Films with (100) faces: computed work function, surface energy and mean nearest-neighbour distance

Listed below are the work function, surface energy and mean nearest-neighbour distance of 10 films with (100) faces. The values were calculated with the unnamed code at the r2SCAN level.

```
crystal,crystal structure,film,work function (eV),surface energy (J/m²),mean nearest-neighbour distance (Å)
ThSb2(100),P4/nmm,8.7 Å,4.922,1.05,3.1064
IrRu2(100),Immm,5.4 Å,4.792,3.11,2.5349
CoB(100),Pnma,10.2 Å,4.283,3.33,1.9233
NiPdSiGe(100),Pmn2_1,10.3 Å,4.636,1.47,2.3340
YScInN3(100),Imm2,8.4 Å,3.692,2.44,2.2063
LiTiO2(100),I4_1/amd,6.1 Å,2.154,1.11,1.9699
InAu3Sb2(100),I4/mmm,5.9 Å,4.555,0.64,2.7509
Zr2N(100),rutile,10.7 Å,3.381,2.53,2.2285
HfPtGe2(100),Pmn2_1,7.6 Å,4.424,1.48,2.5889
Y2BiO2(100),I4/mmm,5.8 Å,3.104,1.08,2.3446
```

The work functions range from 2.154 eV for LiTiO2(100) to 4.922 eV for ThSb2(100). As a general tendency, crystals whose work function is larger also have a larger mean nearest-neighbour distance. This tendency is not followed by CoB(100) and Y2BiO2(100). Although the work function of CoB(100) is larger (4.283 eV against 3.104 eV), its mean nearest-neighbour distance of 1.9233 Å is smaller than the 2.3446 Å of Y2BiO2(100).